Table of crystals of space group Cm that contain carbon with volume per atom, bulk modulus and formation energy

I computed volume per atom, bulk modulus and formation energy for 8 crystals of space group Cm that contain carbon with SevenNet-0, using SevenNet. The results are in the table. The mean atomic mass is not computed. I derived it from the formula.

| crystal | mean atomic mass (u) | volume per atom (Å³) | bulk modulus (GPa) | formation energy (eV/atom) |
|---|---|---|---|---|
| Si5C7 | 18.7 | 9.67 | 174.9 | 0.458 |
| Si6Ge3Sn2C | 53.0 | 20.93 | 68.4 | 0.213 |
| Si6Ge3C | 39.8 | 19.06 | 77.1 | 0.182 |
| CuAg2SeC3S2N3 | 41.7 | 22.15 | 22.0 | 0.178 |
| TaSi5Ge3C3 | 47.9 | 15.18 | 109.9 | 0.112 |
| TiSiC2 | 25.0 | 11.70 | 192.1 | -0.237 |
| Ti3Ta4C7 | 68.0 | 10.81 | 279.9 | -0.807 |
| Hf2Ti3C2N3 | 56.7 | 10.77 | 258.8 | -1.478 |

The bulk modulus ranges from 22.0 GPa for CuAg2SeC3S2N3 to 279.9 GPa for Ti3Ta4C7. A higher bulk modulus tends to go with a smaller volume per atom, though not in every case.

One exception: Ti3Ta4C7 has a higher bulk modulus than Si5C7, 279.9 GPa against 174.9 GPa, but its volume per atom is larger, 10.81 Å³ against 9.67 Å³. The 3 crystals that contain titanium have a mean bulk modulus of 243.6 GPa. The others average 90.5 GPa.